The table below lists the calculated band gap and mean nearest-neighbour distance of 14 crystals of space group C2/c. All values were obtained with PBE in VASP.

```
crystal  band gap (eV)  mean nearest-neighbour distance (Å)
KFeSe2            0.00                                 2.62
Ga                0.00                                 2.75
HfSi2O6           5.55                                 1.67
Co4B3             0.00                                 1.96
MgRuO3            0.00                                 1.96
AlTlH4            1.20                                 1.85
KFeTe2            0.23                                 2.81
CaAl4O7           4.00                                 1.81
KFeS2             0.56                                 2.49
Nb2O5             2.55                                 1.86
Ni3Pt             0.00                                 2.52
Si2SnO6           3.02                                 1.68
ZrMo2O8           2.86                                 1.84
Li5HfP3           1.05                                 2.53
```

The series KFeS2 0.56 eV, KFeSe2 0.00 eV, KFeTe2 0.23 eV, in which a single element moves down its group, shows no monotonic change in the band gap. In general, the band gap is smaller where the mean nearest-neighbour distance is larger, although the trend is not strict. An exception is Li5HfP3: its mean nearest-neighbour distance is larger than that of Co4B3 (2.53 Å against 1.96 Å), yet its band gap is larger (1.05 eV against 0.00 eV). KFeTe2 and MgRuO3 likewise do not follow the pattern: with a mean nearest-neighbour distance of 2.81 Å, KFeTe2 lies above MgRuO3 at 1.96 Å, but the band gap of KFeTe2, 0.23 eV, is larger than the 0.00 eV found for MgRuO3. HfSi2O6 and Si2SnO6 have nearly the same mean nearest-neighbour distance (1.67 Å and 1.68 Å), but their band gap differs clearly, at 5.55 eV and 3.02 eV. For the 6 crystals that contain oxygen, the mean band gap comes to 3.00 eV, against 0.38 eV for all others.